# Table of minimum direct gap and ionisation energy for films with (10-10) faces

Here is what I got for 9 films with (10-10) faces. The table lists their minimum direct gap and ionisation energy, all calculated with PBE in VASP. The structures were relaxed beforehand with PBEsol, not with the method used for these values.

\begin{tabular}{lrrrr}
\hline
crystal & crystal structure & film & minimum direct gap (eV) & ionisation energy (eV) \\
\hline
BaCl2(10-10) & P-62m & 20.8 Å & 4.6 & 6.830 \\
ZnO(10-10) & wurtzite & 5.6 Å & 1.3 & 5.804 \\
ZnTe(10-10) & wurtzite & 11.1 Å & 1.7 & 5.114 \\
SiC(10-10) & P6\_3mc & 5.3 Å, H-capped & 3.2 & 5.107 \\
Sn3Se2S(10-10) & P-3m1 & 7.2 Å & 0.8 & 4.929 \\
CdTe(10-10) & P3\_121 & 17.0 Å & 0.7 & 4.785 \\
Ge3Sn(10-10) & P-3m1 & 3.6 Å, H-capped & 1.1 & 4.718 \\
SiGe3(10-10) & P6\_3mc & 13.7 Å, H-capped & 0.6 & 4.358 \\
BaNaP(10-10) & P-62m & 6.8 Å & 0.6 & 2.596 \\
\hline
\end{tabular}

In general, the minimum direct gap and the ionisation energy go up together here. Where the minimum direct gap is larger, the ionisation energy tends to be higher too. It doesn't hold for every pair. For SiC(10-10) I get a minimum direct gap of 3.2 eV and an ionisation energy of 5.107 eV, for ZnO(10-10) a minimum direct gap of 1.3 eV and an ionisation energy of 5.804 eV, so SiC(10-10) has the larger minimum direct gap but its ionisation energy is lower.